Below are 12 crystals that contain tungsten. For each one, UPET calculations at the PET-OMat-S level give the Poisson's ratio and longitudinal speed of sound shown.

\begin{tabular}{lrrr}
\hline
crystal & structure & Poisson's ratio & longitudinal speed of sound (km/s) \\
\hline
TiVW & Imma & 0.3851 & 4.8 \\
TaW5 & Cmmm & 0.3106 & 4.8 \\
Li2CuWMoO8 & P1 & 0.2583 & 5.0 \\
Pt2WSi3 & Pmc2\_1 & 0.2988 & 5.0 \\
Al5RhW2 & P4/mmm & 0.3122 & 5.5 \\
HfTa4W2C7 & R3m & 0.2522 & 6.2 \\
W4Mo3N7 & P3m1 & 0.3350 & 6.4 \\
WMoP2O10 & P4mm & 0.2645 & 6.6 \\
NbWC2 & P4/mmm & 0.2798 & 6.8 \\
WC & WC type & 0.2156 & 6.9 \\
TaW2Mo2C5 & P-6m2 & 0.2331 & 7.2 \\
FeWB8 & C2/m & 0.2106 & 8.7 \\
\hline
\end{tabular}

The Poisson's ratio and the longitudinal speed of sound mostly move in opposite directions: where the Poisson's ratio is higher, the longitudinal speed of sound is usually lower. W4Mo3N7 and Li2CuWMoO8 go against the tendency. The Poisson's ratio of W4Mo3N7 is higher (0.3350, compared with 0.2583), and still its longitudinal speed of sound is higher: 6.4 km/s compared with 5.0 km/s. NbWC2 likewise departs from the pattern when you set it beside HfTa4W2C7. Its Poisson's ratio is higher (0.2798 versus 0.2522), but its longitudinal speed of sound is higher, with 6.8 km/s against 6.2 km/s.